**Point defects in crystals that contain silicon: change in volume per atom and density of states near the Fermi level**

This table covers 15 point defects in crystals that contain silicon. For each one it gives the change in volume per atom and density of states near the Fermi level. We calculated these with r2SCAN, using the unnamed code.

| crystal | crystal structure | defect | change in volume (%) | DOS within 0.4 eV of the Fermi level (states/eV per atom) |
|---|---|---|---|---|
| ZrNi2Si2 | I4/mmm | 25% Ga | 2.16 | 0.65 |
| Ti3Ta2Si3 | Ama2 | 25% Sc | 2.08 | 0.60 |
| Ti4Si3Ge | Fmmm | 8.33% As | 1.88 | 0.56 |
| Nb2Si3C5 | Imm2 | 10% B | 1.64 | 0.41 |
| NiSi | Pmmn | Zn-doped, cell of 32 atoms | 1.59 | 0.31 |
| Co2NiSi6 | I4/mmm | Zn-doped, cell of 36 atoms | 1.57 | 0.18 |
| WSiGe | C2/m | In-doped, cell of 36 atoms | 1.29 | 0.19 |
| TaSi2 | Fddd | 6.25% Zr | 0.75 | 0.25 |
| MoSi5C6 | Cm | B-doped, cell of 36 atoms | 0.73 | 0.20 |
| LaRu3Si2 | P6/mmm | Ba-doped, cell of 54 atoms | 0.53 | 0.41 |
| SiGe6Sn | R3m | Al-doped, cell of 32 atoms | 0.21 | 0.12 |
| Zr5Si2C3 | R-3m | As-doped, cell of 30 atoms | 0.13 | 0.34 |
| Ta2W3Si8Ge2 | Fmm2 | 25% Ga | 0.08 | 0.24 |
| CaSi2 | R-3m | Ni-doped, −1.2% biaxial strain in the (0001) plane, cell of 48 atoms | −0.35 | 0.22 |
| Si3Ge3Sn2C2 | R3m | Al-doped, cell of 30 atoms | −2.53 | 0.12 |

In most cases, a higher density of states near the Fermi level goes with a larger change in volume per atom. There may be exceptions. As-doped Zr5Si2C3 does not fit the trend when compared with Zn-doped Co2NiSi6. It has the higher density of states near the Fermi level of the two (0.34 states/eV per atom and 0.18 states/eV per atom). However, its change in volume per atom is smaller (0.13 % and 1.57 %).